I used VASP 6.6.1 with PBEsol to calculate the surface energy and electron affinity of the 9 films that contain zinc in this table.

```
crystal           crystal structure    film  surface energy (J/m²)  electron affinity (eV)
ZnO(110)                  rock salt  12.1 Å                  1.617                     5.2
Zn4HgS5(11-20)                  R3m   5.8 Å                  0.452                     4.0
ZnCl2(110)                    I-42d   7.8 Å                  0.272                     3.8
Zn4CdSe5(100)                 I-4m2   4.0 Å                  0.323                     3.5
Zn3BeSeS3(11-20)                R3m   9.4 Å                  0.400                     3.5
MgZnSe2(11-20)                 P3m1   6.1 Å                  0.425                     3.5
MgZnO2(110)                  P4/mmm   6.4 Å                  0.871                     3.4
ZnBeS2(11-20)                   R3m   7.2 Å                  0.514                     3.2
K2ZnCdBi2(11-20)              P-6m2   9.6 Å                  0.363                     3.2
```

Set side by side, the electron affinities and surface energies of these crystals show no clear pattern.